We calculated the band gaps of 13 crystals that contain indium with HSEsol, using the unnamed code, and the results are collected in the table. A note on structures. These were relaxed with r2SCAN before the calculations here. A note on the mass column. No calculation is needed for it. It comes from the chemical formula alone.

| crystal | mean atomic mass (u) | band gap (eV) |
|---|---|---|
| InAu2Pd (P4/mmm) | 154 | 0.00 |
| In3Bi2P (P3m1) | 132 | 0.00 |
| Ti2In5 (P4/mbm) | 96 | 0.00 |
| In5Sb2AsP2 (Cm) | 95 | 0.33 |
| Nb8In (I4/mmm) | 95 | 0.00 |
| GaInAu2O4 (C2/m) | 80 | 0.89 |
| In5AsP2N2 (Cm) | 74 | 0.00 |
| Al2In2As3P (Fmm2) | 67 | 1.61 |
| In2NiO4 (spinel) | 50 | 0.00 |
| AlIn2N3 (C2/m) | 50 | 1.73 |
| Sc2InN3 (P4/mmm) | 41 | 1.25 |
| YSc8Ga2InN12 (C2/m) | 36 | 1.43 |
| Li2GaInO4 (C2/m) | 33 | 4.45 |

A rough rule holds in this set. A higher mean atomic mass tends to come with a smaller band gap. Treat it as a tendency only. The trend does not hold for every pair. Compare In5Sb2AsP2 with In2NiO4. The mean atomic mass of In5Sb2AsP2 is 95 u, that of In2NiO4 is 50 u. But the band gap of In5Sb2AsP2 is larger, at 0.33 eV against 0.00 eV. Now group the crystals. Take the 3 that contain gallium. Their band gap averages 2.26 eV. For the rest, the average is 0.49 eV.